### Computed band gap and density for a set of crystals that contain hafnium

For 10 crystals that contain hafnium, the table gives the band gap and density as calculated with r2SCAN+D3(BJ). The calculations were run in VASP. The mean atomic mass follows from the formula of each crystal, so it is known before any calculation is run.

```
crystal      structure  band gap (eV)  mean atomic mass (u)  density (g/cm³)
ZrHfS4            P2/m           1.14                    66             4.80
ZrHfSe2S2         P3m1           0.92                    82             5.70
Hf3Se2S4           P-1           1.15                    91             6.51
Hf2ReWSe3S5         Pm           0.00                    94             7.53
HfWTeS3           P3m1           0.00                    98             7.44
HfBr4            P-43m           4.33                   100             4.45
Hf2TeSe2S           Pm           0.27                   112             7.15
Hf2Te2C         I4/mmm           0.00                   125             8.05
HfTeSe          P6_3mc           0.32                   128             7.61
HfTaTe4           P2/m           0.00                   145             8.42
```

Although ZrHfS4 and Hf3Se2S4 are close in band gap (1.14 eV and 1.15 eV), their density is clearly not the same, at 4.80 g/cm³ for ZrHfS4 and 6.51 g/cm³ for Hf3Se2S4. The density mostly runs against the band gap, so that a larger band gap tends to come with a lower density. This does not hold for HfTeSe and HfWTeS3. Although HfTeSe has the larger band gap of the two (0.32 eV against 0.00 eV), its density is higher, at 7.61 g/cm³ against 7.44 g/cm³.